# Volume per atom and density in a set of crystals of space group Pm-3n

For 6 crystals of space group Pm-3n we calculated the volume per atom and density with rVV10, using VASP, and the results are collected in the following table. We list the mean atomic mass for reference. It is worked out from the formula, not from the calculations.

\begin{tabular}{lrrr}
\hline
crystal & volume per atom (Å³) & density (g/cm³) & mean atomic mass (u) \\
\hline
Cr3Pt & 12.94 & 11.26 & 87.8 \\
V3Ir & 13.94 & 10.28 & 86.3 \\
V3Pb & 16.12 & 9.27 & 90.0 \\
Ti3Au & 16.91 & 8.36 & 85.1 \\
Ti3Ag & 17.12 & 6.10 & 62.9 \\
Ti3Cu & 15.71 & 5.47 & 51.8 \\
\hline
\end{tabular}

Of the crystals in the table, Ti3Ag has the largest volume per atom, at 17.12 Å³, and Cr3Pt has the smallest volume per atom, at 12.94 Å³. As a rule of thumb for this table, the density is lower in crystals whose volume per atom is larger.

The tendency does not hold everywhere. Compare Ti3Au and Ti3Cu: the volume per atom is 16.91 Å³ for Ti3Au and 15.71 Å³ for Ti3Cu, while the density is 8.36 g/cm³ for Ti3Au and 5.47 g/cm³ for Ti3Cu, so the density of Ti3Au is higher. It may seem odd that Ti3Au is denser than Ti3Cu while taking up more room per atom. The explanation is the mean atomic mass, which is 85.1 u for Ti3Au and 51.8 u for Ti3Cu. Because density is this mass divided by the volume per atom, the heavier atoms decide the comparison. Among the crystals that contain titanium, 3 in all, the mean volume per atom is 16.58 Å³, while the remaining crystals average 14.33 Å³. The series Ti3Cu 15.71 Å³, Ti3Ag 17.12 Å³, Ti3Au 16.91 Å³ swaps one element for the next one down its group, and the volume per atom goes up at some steps and down at others.